## Tabulated band gap, density of states near the Fermi level and volume per atom for crystals of space group I4_1/amd

The following table gives the calculated band gap, density of states near the Fermi level and volume per atom of 6 crystals of space group I4_1/amd. The calculations were carried out with LDA in SIESTA.

| crystal | band gap (eV) | DOS within 0.2 eV of the Fermi level (states/eV per atom) | volume per atom (Å³) |
|---|---|---|---|
| NiO2 | 0.00 | 0.62 | 9.7 |
| ZrC2 | 0.00 | 0.56 | 16.1 |
| Ti2N | 0.00 | 0.41 | 12.1 |
| Ge | 0.00 | 0.39 | 18.5 |
| AgSn | 0.00 | 0.34 | 20.4 |
| CaSi2 | 0.00 | 0.25 | 19.4 |

In general, a higher density of states near the Fermi level is accompanied by a smaller volume per atom, although the relation is not strict. Comparison of ZrC2 with Ti2N shows a departure from this pattern. The density of states near the Fermi level of ZrC2 is higher (0.56 states/eV per atom compared with 0.41 states/eV per atom), whereas its volume per atom is larger (16.1 Å³ compared with 12.1 Å³). The largest volume per atom in the table is found for AgSn (20.4 Å³), and the smallest volume per atom for NiO2 (9.7 Å³).

It is known that LDA usually gives band gaps smaller than those found by measurement. LDA usually gives volumes slightly smaller than measured, and hence densities slightly too high.